The table lists lattice parameter a and Fermi velocity for 16 crystals with the fcc structure. All values were calculated at the PBE level with CP2K.

| crystal | a (Å) | mean Fermi velocity (×10⁵ m/s) |
|---|---|---|
| Cr | 3.62 | 3.118 |
| Lu | 4.88 | 3.383 |
| Y | 5.07 | 3.387 |
| Ti | 4.11 | 3.428 |
| Co | 3.53 | 3.832 |
| Mn | 3.52 | 3.985 |
| Hf | 4.49 | 4.470 |
| W | 4.03 | 4.558 |
| Ru | 3.81 | 6.720 |
| Tc | 3.88 | 6.813 |
| K | 6.72 | 8.065 |
| Au | 4.15 | 13.143 |
| Sb | 4.83 | 13.337 |
| Ag | 4.14 | 14.116 |
| Sn | 4.87 | 14.625 |
| Ge | 4.32 | 15.324 |

Of all entries, K has the largest lattice parameter a, 6.72 Å. Mn has the smallest one, 3.52 Å. Sorting by lattice parameter a does not bring any clear order into the Fermi velocity. The lattice parameter a of Ti (4.11 Å) is close to that of Au (4.15 Å). The Fermi velocity, however, is 3.428 ×10⁵ m/s for Ti and 13.143 ×10⁵ m/s for Au.